### Calculated density and Fermi velocity of crystals of space group P4/mmm

For 10 crystals of space group P4/mmm, density and Fermi velocity were computed at the PBE level using CP2K 2026.2 and are summarized in the table.

| crystal | density (g/cm³) | mean Fermi velocity (×10⁵ m/s) |
|---|---|---|
| Ti2AlCu | 5.04 | 2.58 |
| TiTa | 10.61 | 3.46 |
| LiAgSe | 4.42 | 4.59 |
| FePt | 14.76 | 4.96 |
| TaNbSiC | 9.22 | 6.09 |
| Hg2TeS | 9.00 | 6.19 |
| LiInS | 3.76 | 6.30 |
| NbSiCN | 5.73 | 6.56 |
| HfTaCN | 14.09 | 8.84 |
| GaP | 5.00 | 10.98 |

The density of FePt, 14.76 g/cm³, is the maximum of the set. The minimum, 3.76 g/cm³, belongs to LiInS. No correlation between Fermi velocity and density can be identified from these values.